**Table of formation energies: crystals of space group Cm that contain arsenic**

Calculations with PBE in Quantum ESPRESSO 7.5 give the formation energies of the 6 crystals of space group Cm that contain arsenic collected in the table. The mean atomic mass follows from the formula of each crystal and is not among the calculated results.

\begin{tabular}{lrr}
\hline
crystal & formation energy (eV/atom) & mean atomic mass (u) \\
\hline
Al3Ga3AsN5 & -0.61 & 36 \\
AlGa5AsN5 & -0.36 & 43 \\
AlGa5In2As6N2 & -0.24 & 68 \\
Al2Ga5InAs8 & -0.35 & 70 \\
Sb4As2PNF2 & -0.35 & 72 \\
In8Sb3As5 & -0.18 & 104 \\
\hline
\end{tabular}

Looking down the column for formation energy, we find the highest value for In8Sb3As5 (−0.18 eV/atom) and the lowest for Al3Ga3AsN5 (−0.61 eV/atom). By and large, formation energy and mean atomic mass rise together in this table, with a higher formation energy usually meaning a higher mean atomic mass.

An exception is AlGa5In2As6N2: its formation energy is higher than that of Sb4As2PNF2 (−0.24 eV/atom against −0.35 eV/atom), yet its mean atomic mass is lower (68 u against 72 u). The mean formation energy is −0.26 eV/atom for the 3 crystals that contain indium and −0.44 eV/atom for the rest of the table.